Calculated formation energy, elastic constant C12 and volume per atom for crystals that contain gallium

Listed below are the formation energy, elastic constant C12 and volume per atom of 6 crystals that contain gallium. The values were calculated with VASP 6.6.1 at the PBE level. With PBE, volumes are generally overestimated slightly, and densities are correspondingly underestimated.

\begin{tabular}{lrrr}
\hline
crystal & formation energy (eV/atom) & C12 (GPa) & volume per atom (Å³) \\
\hline
GaIn2Sb2P (P3m1) & -0.1324 & 29.63 & 30.9 \\
GaMoSi (P3\_212) & -0.2759 & 78.84 & 14.5 \\
GaAs (P4/mmm) & 0.1817 & 14.62 & 20.3 \\
AlGaCu2O4 (P-3m1) & -1.6892 & 76.26 & 10.8 \\
GaIn2SbAs2 (P-3m1) & -0.0054 & 45.00 & 24.0 \\
GaInS3 (R3c) & -0.4851 & 72.17 & 20.8 \\
\hline
\end{tabular}

A broad inverse correlation between elastic constant C12 and formation energy is observed, with a higher elastic constant C12 mostly going together with a lower formation energy. This tendency is not followed by GaMoSi and AlGaCu2O4. Although the elastic constant C12 of GaMoSi is higher (78.84 GPa against 76.26 GPa), its formation energy of −0.2759 eV/atom is higher than the −1.6892 eV/atom of AlGaCu2O4. The highest formation energy is found for GaAs (0.1817 eV/atom), the lowest for AlGaCu2O4 (−1.6892 eV/atom).